The table lists mean nearest-neighbour distance and density for 12 crystals of space group P-3m1, all computed with PBE+D3(BJ) in the unnamed code.

```
crystal   mean nearest-neighbour distance (Å)  density (g/cm³)
VSeS                                    2.384              5.0
MoSeS                                   2.444              6.2
HfWS4                                   2.477              7.0
Ga2TeSe                                 2.511              5.3
ZrHfS4                                  2.549              5.1
PtTeS                                   2.564              9.8
V2Te3Se                                 2.616              6.9
TiSnSe4                                 2.637              5.7
Bi2SeS2                                 2.692              5.6
HfSnSe4                                 2.696              6.8
HfSn3Se8                                2.702              6.4
ZrSnSe4                                 2.705              5.8
```

The highest density belongs to PtTeS (9.8 g/cm³) and the lowest to VSeS (5.0 g/cm³). Here the mean nearest-neighbour distance and the density look unrelated.